# Formation energy, effective electron mass and minimum direct gap across crystals that contain strontium

The table below covers 14 crystals that contain strontium and gives the formation energy, effective electron mass and minimum direct gap of each. HSE06 calculations in VASP supply every value.

| crystal | structure | formation energy (eV/atom) | electron mass (mₑ) | minimum direct gap (eV) |
|---|---|---|---|---|
| BaSrScSbO6 | R3 | −2.8131 | 0.577 | 5.60 |
| SrB2C2 | I4/mcm | −0.3268 | 0.760 | 1.39 |
| SrMg2AsP | P3m1 | −1.0907 | 0.368 | 2.64 |
| BaSrScNbO6 | R3 | −3.2893 | 0.657 | 4.46 |
| Sr2LiAuO4 | P4/mmm | −1.9175 | 0.940 | 3.04 |
| SrCaO2 | R-3m | −2.8888 | 0.523 | 5.20 |
| Sr2NF | Fd-3m | −1.9073 | 0.371 | 2.50 |
| SrSnO3 | I4/mcm | −2.3103 | 0.291 | 3.52 |
| SrSiO3 | cubic perovskite | −2.8571 | 0.330 | 5.45 |
| SrNiO3 | P6_3mc | −1.7473 | 1.569 | 3.29 |
| BaSrScBiO6 | R3 | −2.5145 | 0.580 | 3.76 |
| SrAlGaS4 | P4/nbm | −1.4426 | 0.384 | 4.10 |
| Sr2HfTiO6 | I4/m | −3.4272 | 0.704 | 4.29 |
| SrSnO3 | Imma | −2.3137 | 0.315 | 3.55 |

A larger minimum direct gap generally goes with a lower formation energy in this table. Compare BaSrScSbO6 with Sr2HfTiO6: BaSrScSbO6 has a larger minimum direct gap (5.60 eV against 4.29 eV), and still its formation energy is higher (−2.8131 eV/atom against −3.4272 eV/atom). The tendency likewise fails for SrAlGaS4 and Sr2LiAuO4. With 4.10 eV, the minimum direct gap of SrAlGaS4 is larger than the 3.04 eV of Sr2LiAuO4, while the formation energy of SrAlGaS4 is higher, at −1.4426 eV/atom against −1.9175 eV/atom. The table's highest formation energy belongs to SrB2C2 (−0.3268 eV/atom), its lowest to Sr2HfTiO6 (−3.4272 eV/atom).